For 12 crystals that contain hafnium, the minimum direct gaps are given in the following table. The values were obtained from calculations with SCAN in VASP. For the relaxation of the crystal structures, which was done before these calculations, LDA had been used. Unlike the other values, the mean atomic mass is not a calculated result. It is taken from the formula.

| crystal | structure | minimum direct gap (eV) | mean atomic mass (u) |
|---|---|---|---|
| CaHfO2F2 | R3m | 6.07 | 48.09 |
| HfSi2O6 | C222 | 5.70 | 36.74 |
| Sc4ZrHfSi2O14 | Cm | 5.37 | 33.17 |
| Y4ZrHfSi2O14 | Cm | 5.28 | 41.16 |
| Zr3HfO8 | Pmm2 | 4.81 | 48.35 |
| Hf3SnO8 | P3m1 | 4.49 | 65.18 |
| ZrHfIn4Si2O14 | Cm | 3.49 | 45.87 |
| Hf3TiO8 | Pmm2 | 3.27 | 59.28 |
| HfTiO4 | I-4m2 | 2.97 | 48.39 |
| HfTi2Pb3O9 | Cmmm | 2.51 | 69.32 |
| HfGeO4 | Cmmm | 2.27 | 52.52 |
| HfPbSO2 | P4/mmm | 1.60 | 89.95 |

The smallest minimum direct gap in this set, 1.60 eV, belongs to HfPbSO2, and the largest minimum direct gap, 6.07 eV, belongs to CaHfO2F2. As a rule, crystals with a larger minimum direct gap are seen to have a lower mean atomic mass, although there are exceptions. The trend does not hold everywhere. Compared with HfTiO4, Hf3SnO8 has a larger minimum direct gap (4.49 eV against 2.97 eV), but its mean atomic mass is higher (65.18 u against 48.39 u). The 4 crystals that contain silicon have a mean minimum direct gap of 4.96 eV. For the others, a mean of 3.50 eV is found.